In the table, 9 crystals of space group P4/nmm appear with their density of states near the Fermi level, density and mean nearest-neighbour distance. Each value was calculated with PBEsol in GPAW.

\begin{tabular}{lrrr}
\hline
crystal & DOS within 0.2 eV of the Fermi level (states/eV per atom) & density (g/cm³) & mean nearest-neighbour distance (Å) \\
\hline
ZrHfC2 & 0.145 & 9.76 & 2.310 \\
Zn2SeS & 0.241 & 5.88 & 2.495 \\
Cu2Sb & 0.292 & 8.71 & 2.572 \\
TiGeSb & 0.443 & 7.33 & 2.717 \\
RuWN & 0.683 & 14.58 & 2.294 \\
LiTi & 0.877 & 2.54 & 2.765 \\
NiIrGe & 0.889 & 13.72 & 2.391 \\
CoCu & 0.910 & 9.28 & 2.442 \\
CaTi2Pb2 & 1.687 & 7.29 & 2.907 \\
\hline
\end{tabular}

At one end of the range stood CaTi2Pb2, with a mean nearest-neighbour distance of 2.907 Å, the largest mean nearest-neighbour distance in the table. At the other end stood RuWN, with 2.294 Å. The table showed a tendency for the mean nearest-neighbour distance to be smaller in crystals whose density was higher. For TiGeSb compared with Zn2SeS, the tendency was reversed. The density was 7.33 g/cm³ against 5.88 g/cm³, while the mean nearest-neighbour distance was 2.717 Å against 2.495 Å, so TiGeSb had the higher density and still the larger mean nearest-neighbour distance.